For this entry we calculated the effective hole mass, density, effective electron mass and minimum direct gap of 6 crystals of space group R3m that contain phosphorus, using r2SCAN+D4 as implemented in the unnamed code.

| crystal | hole mass (mₑ) | density (g/cm³) | electron mass (mₑ) | minimum direct gap (eV) |
|---|---|---|---|---|
| Al4GaAsP4 | 0.35 | 3.014 | 0.33 | 2.3 |
| Al5As2P3 | 0.33 | 2.951 | 0.32 | 2.7 |
| Al2AsP | 0.31 | 3.090 | 0.32 | 2.6 |
| Al3In2As3P2 | 0.28 | 4.172 | 0.36 | 1.4 |
| Al2Ga3As4P | 0.21 | 4.471 | 0.13 | 1.4 |
| In5As2P3 | 0.11 | 5.108 | 0.05 | 0.6 |

Crystals with a larger effective hole mass tend to have a lower density, though this is a tendency and not a strict rule. An exception to watch for is Al4GaAsP4. Its effective hole mass of 0.35 mₑ is above the 0.33 mₑ of Al5As2P3, and still its density (3.014 g/cm³) is higher than that of Al5As2P3 (2.951 g/cm³). The highest density belongs to In5As2P3, with 5.108 g/cm³, and the lowest density to Al5As2P3, with 2.951 g/cm³.